### Crystals that contain oxygen and their computed band gaps

For 16 crystals that contain oxygen I ran r2SCAN calculations in VASP 6.6.1. The table shows the resulting band gaps. All geometries had been relaxed with PBE before I ran these calculations. I didn't compute the mean atomic mass. It is simply worked out from the formula.

```
crystal              mean atomic mass (u)  band gap (eV)
Ce3HfO8 (Pm-3m)                     60.57           2.05
Sc3GaO6 (R3)                        30.06           4.80
ZrSiO4 (F222)                       30.55           5.35
Ir2RuWO8 (Cmmm)                     66.45           0.00
Sc2O3 (P-3m1)                       27.58           3.90
LuYTa2O8 (P2)                       62.81           4.62
BiSbO4 (C2/c)                       65.79           2.94
BaNa2SnO4 (P-6m2)                   45.75           0.00
Na5In3O4 (I4/mmm)                   43.62           0.00
Ba3Ti2TaO9 (P4/mmm)                 55.51           0.00
Li2NbZnO4 (P-6m2)                   29.52           0.00
K2TaBiO6 (P4/mmm)                   56.41           0.00
Lu4HfSe4O4 (C2/m)                   96.79           1.17
YGa2InO6 (R3)                       43.92           2.92
Bi2SeO2 (I4/mmm)                   105.79           0.74
NbPb2BiO6 (P4/mmm)                  81.23           0.00
```

I find almost equal mean atomic mass values for Na5In3O4 and YGa2InO6, 43.62 u and 43.92 u, but a clear gap in the band gap, 0.00 eV against 2.92 eV. I can't see any clear relation between the mean atomic mass and the band gap in this table.